Worked example: the mean nearest-neighbour distance, bulk modulus and Young's modulus of crystals that contain zinc

The following table gives calculated values for the mean nearest-neighbour distance, bulk modulus and Young's modulus of 14 crystals that contain zinc. The calculations were carried out in UPET 0.3.1 with PET-OMAD-S. The column of mean atomic masses requires no calculation of this kind, since it is determined by the formula alone.

| crystal | mean nearest-neighbour distance (Å) | mean atomic mass (u) | bulk modulus (GPa) | Young's modulus (GPa) |
|---|---|---|---|---|
| K6ZnCdH10 (I-42m) | 2.16 | 23 | 16.4 | 29 |
| Mg2ZnHgTe3Se (Pm) | 2.65 | 97 | 40.5 | 36 |
| ZnBeCdTe3 (Cc) | 2.53 | 95 | 47.6 | 57 |
| Zn4TeSe3 (P-43m) | 2.48 | 78 | 58.3 | 70 |
| Zn5CdSe6 (P3m1) | 2.45 | 76 | 58.9 | 66 |
| MgZn2SeS2 (P3m1) | 2.37 | 50 | 63.3 | 67 |
| ZnSnAsP (Cc) | 2.42 | 72 | 63.8 | 82 |
| ZnCu2SiSe4 (I-42m) | 2.35 | 67 | 71.1 | 76 |
| Zn3Be2TeS4 (R3m) | 2.25 | 47 | 74.4 | 96 |
| ZnPtTeSe (P4/mmm) | 2.68 | 117 | 99.8 | 88 |
| Zn2SO (P-4m2) | 2.09 | 45 | 101.4 | 96 |
| ZrZnAgC2 (I-4m2) | 2.09 | 58 | 102.8 | 45 |
| MgZn2Si3N6 (P31m) | 1.78 | 27 | 172.5 | 233 |
| Zn2GeSnO6 (R3) | 1.94 | 42 | 195.6 | 224 |

There is a general tendency for the Young's modulus to be higher where the bulk modulus is higher. The trend does not hold for ZrZnAgC2 and ZnSnAsP. Although the bulk modulus of ZrZnAgC2 is higher (102.8 GPa compared with 63.8 GPa), its Young's modulus of 45 GPa is lower than the 82 GPa of ZnSnAsP. Of the crystals in the table, MgZn2Si3N6 has the highest Young's modulus, 233 GPa, and K6ZnCdH10 has the lowest, 29 GPa.